This table collects the estimated Vickers hardness and c-axis lattice thermal conductivity at 300 K of 9 crystals of space group I-4m2. The values come from PBEsol calculations carried out in Quantum ESPRESSO.

| crystal | estimated Vickers hardness (GPa) | c-axis lattice thermal conductivity at 300 K (W/(m K)) |
|---|---|---|
| Al3Sb2As | 5 | 20.9 |
| AlIn2N3 | 10 | 48.1 |
| Ga2InN3 | 12 | 55.6 |
| Al3AsP2 | 7 | 30.9 |
| Al2InN3 | 13 | 50.5 |
| Al3As2P | 6 | 34.2 |
| Al2GaN3 | 17 | 73.6 |
| AlGa2N3 | 16 | 83.8 |
| B3AsN2 | 34 | 59.5 |

The c-axis lattice thermal conductivity at 300 K and the estimated Vickers hardness broadly increase together across the table. Compare AlGa2N3 and B3AsN2. The c-axis lattice thermal conductivity at 300 K is higher for AlGa2N3 (83.8 W/(m K)) than for B3AsN2 (59.5 W/(m K)), while the estimated Vickers hardness is lower for AlGa2N3 (16 GPa) than for B3AsN2 (34 GPa). Crystals that contain nitrogen, 6 in number, show a mean c-axis lattice thermal conductivity at 300 K of 61.9 W/(m K), while the others show 28.7 W/(m K).